**Memo on maximum atomic spin moment and ionisation energy of films that contain oxygen**

For 11 films that contain oxygen I calculated the maximum atomic spin moment and ionisation energy with HSE06 in the unnamed plane-wave code. The results are in the table that follows. Structural relaxation was done separately, with PBEsol, before the calculations reported here.

| crystal | crystal structure | film | max. spin moment of an atom (μB) | ionisation energy (eV) |
|---|---|---|---|---|
| Gd2O3(11-20) | P-3m1 | 3.7 Å | 6.881 | 5.15 |
| Ba3IrSeO5(010) | – | 12 Å, Se at the surface | 1.369 | 4.63 |
| Mn2ZnO6(11-20) | P-31m | 9.6 Å | 2.610 | 7.11 |
| Ba2CoAg2Se2O2(100) | I4/mmm | 6.0 Å | 2.598 | 3.53 |
| Ba2CuP2Se2O6(001) | – | 13 Å, Se at the surface | 0.728 | 6.46 |
| Li2VAlO4(100) | Pmmn | 10.1 Å | 1.473 | 4.38 |
| HfVO4(001) | P2_1 | 5.0 Å | 0.832 | 4.60 |
| GdNbO4(101) | I4_1/a | 14.2 Å | 6.946 | 6.32 |
| TaCrO4(100) | Pmn2_1 | 9.1 Å | 2.383 | 6.65 |
| MoO2(111) | – | 8 Å, O at the surface | 1.438 | 5.99 |
| Ba3IrSO5(010) | – | 12 Å, S at the surface | 1.381 | 4.59 |

I find the highest ionisation energy for Mn2ZnO6(11-20), 7.11 eV, and the lowest ionisation energy for Ba2CoAg2Se2O2(100), 3.53 eV. I see no clear relation between maximum atomic spin moment and ionisation energy in this table. I compared Mn2ZnO6(11-20) and Ba2CoAg2Se2O2(100): the maximum atomic spin moment is 2.610 μB for Mn2ZnO6(11-20) and 2.598 μB for Ba2CoAg2Se2O2(100), nearly equal, while the ionisation energy is 7.11 eV for Mn2ZnO6(11-20) and 3.53 eV for Ba2CoAg2Se2O2(100).